# Computed transverse speed of sound and density of crystals that contain aluminium

We consider 8 crystals that contain aluminium. Their transverse speed of sound and density were computed in UPET 0.3.1 at the PET-MAD-S 1.6 level and are listed below.

| crystal | structure | transverse speed of sound (km/s) | density (g/cm³) |
|---|---|---|---|
| YSc2Al3N6 | P2/m | 5.6 | 4.36 |
| Al4In2SbAs3P2 | Cm | 2.9 | 4.16 |
| AlGaSbAs | P3m1 | 2.7 | 4.71 |
| Al7Ag | Cmmm | 3.3 | 3.85 |
| AlP | zinc blende | 4.5 | 2.34 |
| Al2GaInSb4 | Cm | 2.3 | 4.91 |
| Al4Co3Ru | Im-3m | 4.6 | 6.74 |
| Ti4AlInC2 | P-6m2 | 4.5 | 5.14 |

Among these crystals, the density of Al4Co3Ru is highest, namely 6.74 g/cm³. That of AlP is lowest, namely 2.34 g/cm³. Here the density does not follow the transverse speed of sound in any clear way.